Using the unnamed code with r2SCAN, the substitution energy, distance to the site's neighbours and density of states near the Fermi level were calculated for 13 cadmium-doped crystals, and the results are gathered in the table.

<table>
<tr><th>crystal</th><th>crystal structure</th><th>defect</th><th>substitution energy (eV)</th><th>mean distance to neighbours (Å)</th><th>DOS within 0.4 eV of the Fermi level (states/eV per atom)</th></tr>
<tr><td>ZrAg5</td><td>P4/mmm</td><td>Cd-doped, cell of 24 atoms</td><td>-0.2</td><td>2.993</td><td>0.5</td></tr>
<tr><td>Ag5HgSn2</td><td>Pm</td><td>Cd-doped, cell of 32 atoms</td><td>-0.5</td><td>2.993</td><td>0.2</td></tr>
<tr><td>Ti4O5</td><td>I4/m</td><td>Cd-doped, cell of 36 atoms</td><td>4.2</td><td>2.212</td><td>0.4</td></tr>
<tr><td>In2Pt</td><td>antifluorite</td><td>Cd-doped, cell of 24 atoms</td><td>0.4</td><td>2.808</td><td>0.4</td></tr>
<tr><td>TiAl5Ru6</td><td>Cmmm</td><td>Cd-doped, cell of 36 atoms</td><td>3.1</td><td>2.666</td><td>0.7</td></tr>
<tr><td>Pd2Si</td><td>Pnma</td><td>Cd-doped, cell of 24 atoms</td><td>2.6</td><td>2.611</td><td>0.2</td></tr>
<tr><td>Al12CuRu</td><td>Amm2</td><td>Cd-doped, cell of 56 atoms</td><td>0.6</td><td>2.919</td><td>0.4</td></tr>
<tr><td>Fe</td><td>fcc</td><td>Cd-doped, cell of 27 atoms</td><td>1.1</td><td>2.630</td><td>0.8</td></tr>
<tr><td>Mg2TaPt3</td><td>P4/mmm</td><td>Cd-doped, cell of 24 atoms</td><td>0.9</td><td>2.845</td><td>0.4</td></tr>
<tr><td>Ti2InN</td><td>P6_3/mmc</td><td>Cd-doped, cell of 32 atoms</td><td>0.2</td><td>3.028</td><td>0.5</td></tr>
<tr><td>MoP2</td><td>Cmc2_1</td><td>Cd-doped, cell of 36 atoms</td><td>4.3</td><td>2.663</td><td>0.2</td></tr>
<tr><td>Ti2O3</td><td>R-3c</td><td>Cd-doped, cell of 40 atoms</td><td>4.1</td><td>2.246</td><td>0.5</td></tr>
<tr><td>CaSi2</td><td>R-3m</td><td>Cd-doped, cell of 24 atoms</td><td>2.3</td><td>3.001</td><td>0.2</td></tr>
</table>

Of all entries, Cd-doped Ti2InN shows the largest distance to the site's neighbours, 3.028 Å, and Cd-doped Ti4O5 the smallest, 2.212 Å. Looking down the table, the crystals with a larger distance to the site's neighbours mostly show a lower substitution energy. Not every crystal follows this pattern. Compare Cd-doped CaSi2 and Cd-doped In2Pt, whose distance to the site's neighbours values are 3.001 Å and 2.808 Å, respectively. Although the distance to the site's neighbours of Cd-doped CaSi2 is larger, its substitution energy (2.3 eV) is higher than that of Cd-doped In2Pt (0.4 eV). Although Cd-doped Ag5HgSn2 and Cd-doped CaSi2 are almost identical in distance to the site's neighbours (2.993 Å versus 3.001 Å), they differ noticeably in substitution energy (-0.5 eV versus 2.3 eV).

The defects are neutral, and their energies refer to atoms exchanged with the pure elements.